# Point defects in crystals that contain chlorine and their maximum gap near the Fermi level and defect formation energy

LDA calculations performed in Quantum ESPRESSO provide the maximum gap near the Fermi level and defect formation energy of the 6 point defects in crystals that contain chlorine collected here.

| crystal | crystal structure | defect | max. gap near the Fermi level (eV) | defect formation energy (eV) |
|---|---|---|---|---|
| CaClF | P4/nmm | Cl vacancy, +0.75% biaxial strain in the (001) plane, cell of 23 atoms | 4.30 | 4.883 |
| Cu2BrCl | P2_13 | Br-on-Cl antisite, cell of 32 atoms | 0.28 | 0.212 |
| Cs2ICl | R-3m | I-on-Cl antisite, cell of 28 atoms | 3.87 | 0.743 |
| Na3ClO | Pm-3m | Li interstitial, cell of 36 atoms | 2.05 | 1.298 |
| TiBrCl | P4/nmm | Ti vacancy, cell of 23 atoms | 0.25 | -0.516 |
| Ba2PCl | R-3m | Cl-on-P antisite, cell of 28 atoms | 0.82 | -1.897 |

- The defect formation energy ranges from -1.897 eV for the Cl-on-P antisite in Ba2PCl to 4.883 eV for the Cl vacancy in CaClF.
- A larger maximum gap near the Fermi level is, for most entries, accompanied by a higher defect formation energy.
- The I-on-Cl antisite in Cs2ICl and the Li interstitial in Na3ClO run counter to this tendency. With 3.87 eV, the I-on-Cl antisite in Cs2ICl has a larger maximum gap near the Fermi level than the Li interstitial in Na3ClO with 2.05 eV, but a lower defect formation energy: 0.743 eV compared with 1.298 eV.